### Table of mean nearest-neighbour distance and maximum zone-centre phonon frequency without LO shift for crystals that contain indium

11 crystals that contain indium listed. Their mean nearest-neighbour distance and maximum zone-centre phonon frequency without LO shift were calculated with PET-OMat-S, run in UPET 0.3.1.

| crystal | mean nearest-neighbour distance (Å) | max. phonon at Γ, no LO shift (cm⁻¹) |
|---|---|---|
| In4Au3Sn2 (P-3m1) | 2.899 | 119 |
| HfIn (CsCl type) | 3.058 | 142 |
| InNiCuPd (F-43m) | 2.669 | 197 |
| In2Ni3Sn2 (C2/m) | 2.618 | 223 |
| In4SbAsP2 (Pm) | 2.632 | 283 |
| In4AsP3 (Cm) | 2.593 | 311 |
| AlGa4InP6 (Cm) | 2.394 | 409 |
| YSc2In2N5 (C2/m) | 2.288 | 555 |
| Sc2GaInN4 (Pmmm) | 2.212 | 602 |
| Al2GaIn3N6 (P31m) | 1.976 | 684 |
| ScAl2InN4 (Pm) | 1.957 | 692 |

Most crystals here follow one pattern. The higher the maximum zone-centre phonon frequency without LO shift, the smaller the mean nearest-neighbour distance. A few break it. HfIn is an exception with respect to In4Au3Sn2. Its maximum zone-centre phonon frequency without LO shift is higher (142 cm⁻¹ against 119 cm⁻¹), but its mean nearest-neighbour distance is larger (3.058 Å against 2.899 Å).